**The maximum gap near the Fermi level, defect formation energy and maximum shift of a host atom of lithium interstitials in crystals that contain nitrogen**

Using VASP, the maximum gap near the Fermi level, defect formation energy and maximum shift of a host atom of 11 lithium interstitials in crystals that contain nitrogen were calculated with PBE. The results are set out in the table below.

| crystal | crystal structure | defect | max. gap near the Fermi level (eV) | defect formation energy (eV) | max. shift of a host atom (Å) |
|---|---|---|---|---|---|
| ZnSiN2 | R3m | Li interstitial, cell of 29 atoms | 1.323 | 0.53 | 2.015 |
| Sc4InN5 | C2/m | Li interstitial, cell of 31 atoms | 0.754 | 2.39 | 0.286 |
| Si3Ge3N8 | R-3m | Li interstitial, cell of 29 atoms | 1.468 | 2.67 | 0.262 |
| Sc3InN4 | Pmmm | Li interstitial, cell of 33 atoms | 0.854 | 2.47 | 0.251 |
| Si5GeN8 | I-4 | Li interstitial, cell of 29 atoms | 2.916 | 3.87 | 0.248 |
| Si2GeSn3N8 | Pm | Li interstitial, cell of 29 atoms | 0.909 | -0.96 | 0.233 |
| Ge2SiN4 | I-42d | Li interstitial, cell of 29 atoms | 2.085 | 2.66 | 0.224 |
| Si2GeN4 | I-42d | Li interstitial, cell of 29 atoms | 2.775 | 3.29 | 0.200 |
| GaAl3N4 | Cm | Li interstitial, cell of 33 atoms | 3.232 | 3.25 | 0.159 |
| AlN | wurtzite | Li interstitial, cell of 37 atoms | 4.001 | 4.01 | 0.127 |
| GaAlN2 | P3m1 | Li interstitial, cell of 37 atoms | 2.687 | 2.94 | 0.115 |

On the whole, the maximum gap near the Fermi level is larger where the defect formation energy is higher, though the tendency is not without exceptions. The tendency has exceptions. One is the Li interstitial in Sc4InN5, which has a higher defect formation energy than the Li interstitial in Si2GeSn3N8 (2.39 eV against -0.96 eV) but a maximum gap near the Fermi level of 0.754 eV, smaller than the 0.909 eV of the Li interstitial in Si2GeSn3N8. Among the crystals listed, 3 contain aluminium. Their maximum gap near the Fermi level averages 3.307 eV, compared with 1.635 eV for the others.

The defects are neutral, and their energies refer to atoms exchanged with the pure elements.